### Crystals that contain oxygen: minimum direct gaps

This table holds the minimum direct gaps of 16 crystals that contain oxygen. The numbers come from vdW-DF calculations run in SIESTA. Structure relaxation was a separate step. It used another method, r2SCAN. No calculation is needed for the mean atomic mass. The formula gives it.

| crystal | structure | minimum direct gap (eV) | mean atomic mass (u) |
|---|---|---|---|
| LuTaO4 | C2/c | 4.261 | 70.0 |
| La3LuO6 | Pm | 4.066 | 68.8 |
| Ta2O5 | Cmmm | 2.837 | 63.1 |
| HfSnO4 | R-3m | 2.889 | 60.2 |
| La3YO6 | Pm | 4.099 | 60.2 |
| La3ScO6 | Amm2 | 3.923 | 55.8 |
| La3AlO6 | Amm2 | 3.116 | 54.0 |
| Cu2O | Pn-3m | 0.629 | 47.7 |
| GaInO3 | R32 | 2.040 | 46.5 |
| GeSnO4 | Cmmm | 0.950 | 42.6 |
| GeO2 | P4_12_12 | 3.469 | 34.9 |
| ScNbO4 | P2/c | 3.529 | 33.6 |
| Sc3GaO6 | R3 | 4.423 | 30.1 |
| TiO2 | rutile | 1.833 | 26.6 |
| Al2O3 | R-3c | 6.578 | 20.4 |
| Li3PO4 | Pnma | 6.302 | 14.5 |

The minimum direct gap spans from 0.629 eV for Cu2O to 6.578 eV for Al2O3. We find no clear link between mean atomic mass and minimum direct gap in this data.